**Shear modulus and minimum direct gap of crystals that contain tungsten**

Here we compare shear modulus and minimum direct gap for 6 crystals that contain tungsten. The values come from calculations with vdW-DF-C09, run in SIESTA 5.4.2. Mean atomic mass needs no calculation. The formula alone gives it.

```
crystal          mean atomic mass (u)  shear modulus (GPa)  minimum direct gap (eV)
WMo3S8 (Pmm2)                   60.68                 49.6                     1.40
Ba2CaWO6 (I4/m)                 59.46                 51.3                     2.82
WO3 (Cmcm)                      57.96                 68.0                     1.17
WO3 (P6/mmm)                    57.96                115.8                     1.26
WO3 (P4/nmm)                    57.96                 99.6                     0.43
WO3 (ReO3 type)                 57.96                129.6                     1.56
```

Mean atomic mass and shear modulus tend to move in opposite directions. Where the mean atomic mass is higher, the shear modulus is mostly lower. The highest shear modulus belongs to WO3 (ReO3 type) (129.6 GPa). The lowest shear modulus belongs to WMo3S8 (49.6 GPa).